This table gives bulk modulus and maximum zone-centre phonon frequency without LO shift for 8 crystals that contain zirconium. The values are not measured. They were calculated with r2SCAN, using GPAW.

| crystal | bulk modulus (GPa) | max. phonon at Γ, no LO shift (cm⁻¹) |
|---|---|---|
| ZrHf (WC type) | 103.5 | 120.60 |
| ZrZn (CsCl type) | 114.7 | 176.88 |
| ZrRu (CsCl type) | 192.1 | 186.92 |
| ZrZn3 (Cu3Au type) | 106.2 | 222.68 |
| ZrCoAs (half-Heusler) | 164.6 | 253.16 |
| ZrCoP (half-Heusler) | 178.9 | 299.84 |
| ZrC (rock salt) | 231.3 | 402.48 |
| ZrTaC2 (P4/mmm) | 280.6 | 620.25 |

The bulk modulus is highest for ZrTaC2, at 280.6 GPa, and lowest for ZrHf, at 103.5 GPa. The maximum zone-centre phonon frequency without LO shift and the bulk modulus tend to rise together: a higher maximum zone-centre phonon frequency without LO shift usually goes with a higher bulk modulus. Compare ZrCoAs and ZrRu. ZrCoAs has the higher maximum zone-centre phonon frequency without LO shift, 253.16 cm⁻¹ against 186.92 cm⁻¹. Its bulk modulus, however, is lower: 164.6 GPa against 192.1 GPa.